The table below lists the band gap and mean nearest-neighbour distance of 17 crystals that contain beryllium, all calculated with PBEsol in VASP.

| crystal | structure | band gap (eV) | mean nearest-neighbour distance (Å) |
|---|---|---|---|
| Be5Cd | R32 | 0.000 | 2.33 |
| Be4CdSe5 | I-4m2 | 2.224 | 2.27 |
| Be3Ga | P-6m2 | 0.000 | 2.30 |
| Be3Ni | Cu3Au type | 0.000 | 2.28 |
| NaBeP | P6_3/mmc | 1.342 | 2.42 |
| ScBe5 | P6/mmm | 0.000 | 2.25 |
| Be4Te3S | P-43m | 1.685 | 2.26 |
| ZnBe3O4 | I-42m | 4.349 | 1.70 |
| BeSiN2 | P3m1 | 2.719 | 1.72 |
| ZnBeO2 | C2/m | 2.348 | 1.66 |
| BeFeNiSi | F-43m | 0.000 | 2.32 |
| KBeN | Cmce | 1.502 | 2.05 |
| BeFeCo2 | P4/mmm | 0.000 | 2.33 |
| Be2GeSnBi4 | I-4 | 0.000 | 2.58 |
| ZnBe3SO3 | Pm | 1.400 | 1.72 |
| BeCd3Se2S2 | Cmm2 | 1.259 | 2.32 |
| LaScBe2O5 | Cc | 4.237 | 1.74 |

There is a general tendency for the mean nearest-neighbour distance to be smaller where the band gap is larger, with some exceptions. This does not hold for NaBeP and Be3Ga: the band gap of NaBeP is larger (1.342 eV compared with 0.000 eV), but its mean nearest-neighbour distance is larger, 2.42 Å against 2.30 Å. The 4 crystals that contain oxygen have a mean band gap of 3.083 eV, against 0.825 eV for the rest.